The table lists the maximum atomic spin moment and Fermi velocity of 11 crystals that contain vanadium. All values were calculated with WC in GPAW. The structures used here had been relaxed with PBEsol.

```
crystal  structure  max. spin moment of an atom (μB)  mean Fermi velocity (×10⁵ m/s)
VFe2Sn     Heusler                              0.57                           1.425
VCo2Sn     Heusler                              1.01                           1.532
VMnPbAs       P3m1                              2.63                           1.784
VMnSbAs       P3m1                              2.61                           2.142
MgVPBr        Pmm2                              2.33                           2.199
VMnBiAs       P3m1                              2.79                           2.217
VMnAsP        P3m1                              1.75                           2.266
VMnP2        P-3m1                              1.35                           2.533
VAuSeO        Pmm2                              0.72                           3.171
TaVP2       P4/mmm                              0.95                           3.698
TaVN2       P4/mmm                              0.69                           5.065
```

The Fermi velocity is highest for TaVN2 and lowest for VFe2Sn. The Fermi velocity and the maximum atomic spin moment show no clear relation in this table.